**Change in volume per atom, substitution energy and distance to the site's neighbours of indium-doped crystals**

We report here the change in volume per atom, substitution energy and distance to the site's neighbours of 9 indium-doped crystals, as calculated at the PET-MAD-S 1.6 level in UPET 0.3.1.

```
crystal     crystal structure                                                                 defect  change in volume (%)  substitution energy (eV)  mean distance to neighbours (Å)
SiC                    P6_3mc                                             In-doped, cell of 48 atoms                 2.305                      4.22                             2.11
CuPdSi2Ge2                R3m                                             In-doped, cell of 24 atoms                 2.108                     -0.57                             2.82
CaBe2Ge2               P4/nmm                                             In-doped, cell of 30 atoms                 1.538                      0.47                             2.52
SiGe5                      Cm  In-doped, +1.5% biaxial strain in the (11-20) plane, cell of 24 atoms                 1.234                      0.18                             2.58
CdSnP2                    R3m                                             In-doped, cell of 28 atoms                 0.408                     -0.47                             2.55
Li2CdAu               Heusler                                             In-doped, cell of 32 atoms                 0.274                     -0.13                             2.76
Ge2Sn3                     Cm                                             In-doped, cell of 30 atoms                -0.093                     -0.17                             3.14
Ta6SnPb                  Pm-3                                             In-doped, cell of 32 atoms                -0.376                     -0.63                             2.94
Sb                       R-3m                                             In-doped, cell of 32 atoms                -0.618                     -0.02                             2.96
```

The distance to the site's neighbours broadly decreases as the change in volume per atom increases across the table. The comparison of In-doped CuPdSi2Ge2 with In-doped CdSnP2 runs counter to this trend. Although In-doped CuPdSi2Ge2 has the larger change in volume per atom of the two (2.108 % against 0.408 %), its distance to the site's neighbours is larger (2.82 Å against 2.55 Å). The largest change in volume per atom in the table is that of In-doped SiC (2.305 %), and the smallest is that of In-doped Sb (-0.618 %). Only neutral defects are considered, and atoms are taken from or returned to the pure elements.